**Films with (001) faces and their ionisation energy and band gap**

For 11 films with (001) faces, the table gives the ionisation energy and band gap. These values come from calculations with PBE, carried out in VASP 6.6.1.

```
crystal      crystal structure              film  ionisation energy (eV)  band gap (eV)
Si(001)                diamond  16.3 Å, H-capped                     4.9          0.935
ZrHfO4(001)               P2_1             5.3 Å                     4.7          2.929
Ag2Te(001)              P2_1/c             7.7 Å                     4.4          0.519
CaO(001)             rock salt             4.8 Å                     3.9          2.571
MgF2(001)                 Pa-3            10.0 Å                     8.2          5.397
SnF2(001)             P4_12_12             6.3 Å                     5.5          2.796
CaWO4(001)              I4_1/a            11.5 Å                     7.6          3.944
PbS(001)             rock salt             9.0 Å                     4.5          1.003
RbBiO2(001)               C2/c             5.0 Å                     4.4          2.381
ZrSiO4(001)             I4_1/a             5.3 Å                     7.3          4.049
ZnF2(001)               rutile             4.8 Å                     7.9          3.838
```

The ionisation energy spans from 3.9 eV for CaO(001) up to 8.2 eV for MgF2(001). If we compare the band gap with the ionisation energy, we find that the two rise together for the most part. One exception is CaO(001) compared with Si(001). Although the band gap of CaO(001) is larger, at 2.571 eV against 0.935 eV, its ionisation energy of 3.9 eV is lower than the 4.9 eV of Si(001). Averaged over the 3 crystals that contain fluorine, the ionisation energy comes to 7.2 eV. For the remaining crystals the mean is 5.2 eV.